Crystals that contain strontium and their effective electron mass and minimum direct gap

Here you find calculated effective electron mass and minimum direct gap for 10 crystals that contain strontium. The method is PBEsol, and the program is GPAW 26.7.0. The column with mean atomic mass is not a result of the calculations. It follows directly from the formula.

| crystal | electron mass (mₑ) | mean atomic mass (u) | minimum direct gap (eV) |
|---|---|---|---|
| Sr3ZrHf2O9 (P4/mmm) | 0.505 | 57.0 | 3.7 |
| SrCaHf2O6 (Fm-3m) | 0.479 | 58.1 | 3.7 |
| Sr3WO6 (R-3) | 1.281 | 54.3 | 3.3 |
| Sr2SnO4 (I4/mmm) | 0.351 | 51.1 | 3.2 |
| Sr2SnS4 (Ama2) | 0.404 | 60.3 | 2.5 |
| SrMgS2 (P4/mmm) | 0.192 | 44.0 | 1.6 |
| SrAlGeH (P3m1) | 0.222 | 47.1 | 1.3 |
| SrMgSe2 (P4/mmm) | 0.119 | 67.5 | 0.9 |
| Sr3As2 (Fdd2) | 0.176 | 82.5 | 0.9 |
| Sr3As2 (R-3c) | 0.162 | 82.5 | 0.8 |

Compare the effective electron mass and minimum direct gap columns. Mostly, where the effective electron mass is larger, the minimum direct gap is larger too. Take Sr3WO6 and SrCaHf2O6. The effective electron mass of Sr3WO6 is larger (1.281 mₑ vs. 0.479 mₑ), but its minimum direct gap is smaller (3.3 eV vs. 3.7 eV). This goes against the trend. Group the crystals by whether they contain oxygen. The 4 that do have a mean minimum direct gap of 3.5 eV. Those that do not have a mean of 1.3 eV.